The following table covers 9 films that contain titanium. Their surface energy and mean nearest-neighbour distance are not measured values but results of MACE-MPA-0 calculations that I carried out with MACE.

| crystal | crystal structure | film | surface energy (J/m²) | mean nearest-neighbour distance (Å) |
|---|---|---|---|---|
| TiTa(010) | Cmmm | 9.3 Å | 1.8 | 2.72 |
| TiCuRuW(110) | P4mm | 6.6 Å | 2.1 | 2.53 |
| ZrTiSi2(010) | P2_1/m | 5.6 Å | 1.9 | 2.50 |
| TiCoSi(10-10) | P-62m | 15.6 Å | 2.7 | 2.41 |
| Ti2NbCN2(010) | Imm2 | 4.3 Å | 1.8 | 2.11 |
| Ti4CN(100) | I-4m2 | 4.2 Å | 2.0 | 2.01 |
| HfTiO4(100) | I-4m2 | 5.8 Å | 0.8 | 1.91 |
| TiVO4(010) | Cmmm | 13.0 Å | 0.3 | 1.89 |
| TiSiO4(100) | Cmmm | 12.5 Å | 0.6 | 1.79 |

The table shows a general trend of higher surface energies in crystals with larger mean nearest-neighbour distances. Compared with TiCoSi(10-10), TiTa(010) has a larger mean nearest-neighbour distance, 2.72 Å against 2.41 Å. Its surface energy, however, is lower: 1.8 J/m² for TiTa(010) and 2.7 J/m² for TiCoSi(10-10).